Table of band gaps for crystals that contain barium

GPAW was used to calculate band gaps at the PBEsol+D3(BJ) level for 7 crystals that contain barium, and the table reports the values obtained. The crystal structures were relaxed beforehand with HSE06. The mean atomic mass follows from the chemical formula and is therefore not an output of the calculations.

| crystal | structure | mean atomic mass (u) | band gap (eV) |
|---|---|---|---|
| BaLiCuO2 | Imma | 47.96 | 2.020 |
| BaS2 | Immm | 67.15 | 0.852 |
| BaGeF6 | R-3m | 40.49 | 5.943 |
| BaSiF6 | R-3m | 34.93 | 7.535 |
| BaCu2O2 | I4_1/amd | 59.28 | 1.297 |
| BaSnF6 | R-3m | 46.25 | 5.101 |
| BaPb3O4 | I4mm | 102.87 | 1.944 |

Band gap ranges from 0.852 eV for BaS2 to 7.535 eV for BaSiF6. Crystals with a larger band gap mostly have a lower mean atomic mass.

BaPb3O4 and BaS2 deviate from this tendency. BaPb3O4 has the larger band gap of the two (1.944 eV against 0.852 eV), yet its mean atomic mass is higher than that of BaS2 (102.87 u against 67.15 u). In the series BaSiF6 7.535 eV, BaGeF6 5.943 eV, BaSnF6 5.101 eV, one element is replaced by the next one down its group at each step, and the band gap falls at every step. Splitting the table into the 3 crystals that contain fluorine and the remainder gives mean band gaps of 6.193 eV and 1.528 eV, respectively.